## Computed values for crystals of space group P4/mmm: effective electron mass and elastic constant C33

This table gives calculated values of the effective electron mass and elastic constant C33 for 8 crystals of space group P4/mmm. The calculations were carried out with LDA in VASP 6.6.1.

| crystal | electron mass (mₑ) | C33 (GPa) |
|---|---|---|
| La2ScAlO6 | 0.559 | 397.7 |
| BaCaHf2O6 | 0.455 | 395.5 |
| Ca2ZrSnO6 | 0.369 | 358.0 |
| ZrGe2SnO6 | 0.291 | 344.0 |
| Mg2ZrSnO6 | 0.261 | 350.9 |
| Li5AlTeN2 | 0.243 | 169.8 |
| BaCaSn2O6 | 0.214 | 329.4 |
| CsPbBr2Cl | 0.169 | 67.5 |

The elastic constant C33 ranges from 67.5 GPa for CsPbBr2Cl to 397.7 GPa for La2ScAlO6. A larger effective electron mass usually goes together with a higher elastic constant C33 in this table. A case that does not fit is that of ZrGe2SnO6 and Mg2ZrSnO6. The effective electron mass is 0.291 mₑ for ZrGe2SnO6 and 0.261 mₑ for Mg2ZrSnO6, and the elastic constant C33 is 344.0 GPa and 350.9 GPa, so the crystal with the larger effective electron mass here has the lower elastic constant C33.

It should be kept in mind that such calculations do not establish whether each of these crystals can be synthesized. Some are known only as theoretical structures.